**The outward shift of the neighbours, maximum gap near the Fermi level and maximum atomic spin moment of fluorine vacancies**

The values in the table were not taken from experiment but calculated with PBEsol in Quantum ESPRESSO: they gave the outward shift of the neighbours, maximum gap near the Fermi level and maximum atomic spin moment of 15 fluorine vacancies.

\begin{tabular}{lrrrrr}
\hline
crystal & crystal structure & defect & mean outward shift of neighbours (Å) & max. gap near the Fermi level (eV) & max. spin moment of an atom (μB) \\
\hline
CsF & rock salt & F vacancy, cell of 31 atoms & 0.102 & 4.577 & 0.018 \\
RbSbF6 & R-3 & F vacancy, cell of 23 atoms & -0.050 & 2.451 & 0.120 \\
Rb4TiPtF12 & P-3m1 & F vacancy (5-fold site), cell of 35 atoms & 0.134 & 0.945 & 0.396 \\
AlF3 & R-3c & F vacancy, cell of 31 atoms & -0.030 & 4.965 & 0.039 \\
CsBrF4 & Immm & F vacancy (site 1 of 3), cell of 23 atoms & -0.135 & 1.822 & 0.344 \\
BaLiF3 & cubic perovskite & F vacancy, cell of 39 atoms & 0.060 & 5.316 & 0.031 \\
Li6MgF8 & Fm-3m & F vacancy (6-fold site), cell of 29 atoms & 0.052 & 5.576 & 0.017 \\
Li4NF & I4\_1/a & F vacancy, cell of 23 atoms & 0.043 & 0.282 & 0.040 \\
CaF2 & fluorite & F vacancy, cell of 47 atoms & 0.032 & 5.588 & 0.030 \\
BaPbF6 & R-3m & F vacancy, +1.6\% biaxial strain in the (0001) plane, cell of 23 atoms & -0.022 & 2.843 & 0.135 \\
CsKF2 & P4/mmm & F vacancy (next to 4 Cs and 2 K), cell of 31 atoms & 0.088 & 4.452 & 0.018 \\
Pb2BrClF2 & P4mm & F vacancy, cell of 23 atoms & -0.028 & 2.101 & 0.036 \\
Tl2SiF6 & Fm-3m & F vacancy, cell of 35 atoms & 0.104 & 3.527 & 0.052 \\
LiF & rock salt & F vacancy, cell of 31 atoms & 0.039 & 5.906 & 0.018 \\
LaOF & P4/nmm & F vacancy, cell of 23 atoms & -0.006 & 3.020 & 0.040 \\
\hline
\end{tabular}

Crystals with a larger maximum atomic spin moment mostly had a smaller maximum gap near the Fermi level, though the tendency was not strict. This did not hold for the F vacancy in Tl2SiF6 and the F vacancy in Pb2BrClF2. Although the maximum atomic spin moment was larger for the F vacancy in Tl2SiF6 (0.052 μB) than for the F vacancy in Pb2BrClF2 (0.036 μB), the maximum gap near the Fermi level of the F vacancy in Tl2SiF6 (3.527 eV) was larger than that of the F vacancy in Pb2BrClF2 (2.101 eV). The maximum gap near the Fermi level was largest for the F vacancy in LiF and smallest for the F vacancy in Li4NF, with values of 5.906 eV and 0.282 eV.